**Crystals of three elements and their volume per atom and band gap**

Below are the volume per atom and band gap of 15 crystals of three elements. All values were calculated with PBEsol+D3 using GPAW.

| crystal | structure | volume per atom (Å³) | band gap (eV) |
|---|---|---|---|
| CuSbBr4 | P2/m | 26.50 | 0.776 |
| In2AsP | P3m1 | 26.13 | 0.160 |
| LiMgBi | half-Heusler | 24.96 | 0.676 |
| SnSeS | P3m1 | 23.17 | 0.625 |
| Ga4BiP3 | P-43m | 22.61 | 0.000 |
| Ga4As3P | Pm | 22.02 | 0.740 |
| Ga2AsP | C2/m | 21.56 | 0.377 |
| Ga2AsP | Cm | 21.44 | 0.943 |
| GaBiS3 | R3c | 21.43 | 0.936 |
| Ga4AsP3 | P-43m | 20.86 | 1.198 |
| Ca3GeO | Pm-3m | 20.06 | 0.000 |
| Cu3AsS4 | P-43m | 17.56 | 0.000 |
| Si2GeC | Pmm2 | 15.36 | 0.000 |
| Si3GeC2 | I-4m2 | 13.09 | 0.000 |
| Al3GaH12 | R-3m | 11.54 | 1.889 |

The mean band gap is 0.000 eV among the 3 crystals that contain germanium and 0.693 eV among those that don't. Put side by side, the volume per atom and band gap values show no clear pattern.